Density and mean nearest-neighbour distance of crystals of space group Pnma

For 11 crystals of space group Pnma, density and mean nearest-neighbour distance were calculated with PBE in SIESTA, and the table gives the results. The mean atomic mass column follows directly from each formula.

| crystal | density (g/cm³) | mean nearest-neighbour distance (Å) | mean atomic mass (u) |
|---|---|---|---|
| BaCl2 | 3.79 | 3.145 | 69 |
| Ca3Au | 4.04 | 3.070 | 79 |
| AlGa | 4.32 | 2.674 | 48 |
| YScO3 | 4.83 | 2.129 | 36 |
| Ba2Ge | 4.84 | 3.377 | 116 |
| VS | 5.02 | 2.341 | 42 |
| SrNbO3 | 5.69 | 2.166 | 46 |
| NiSi | 5.87 | 2.299 | 43 |
| Ni2Si | 7.31 | 2.331 | 48 |
| Pd2Si | 9.13 | 2.425 | 80 |
| Pt2Si | 15.44 | 2.395 | 139 |

Ba2Ge has the largest mean nearest-neighbour distance in the table, 3.377 Å. The smallest belongs to YScO3, with 2.129 Å. Mean atomic mass and mean nearest-neighbour distance tend to rise together in this table. The tendency fails for Pt2Si and BaCl2: mean atomic mass 139 u against 69 u, mean nearest-neighbour distance 2.395 Å against 3.145 Å. The crystal with the higher mean atomic mass, Pt2Si, has the smaller mean nearest-neighbour distance. With mean atomic mass 79 u for Ca3Au and 80 u for Pd2Si, the two are close, yet their mean nearest-neighbour distances differ clearly: 3.070 Å against 2.425 Å.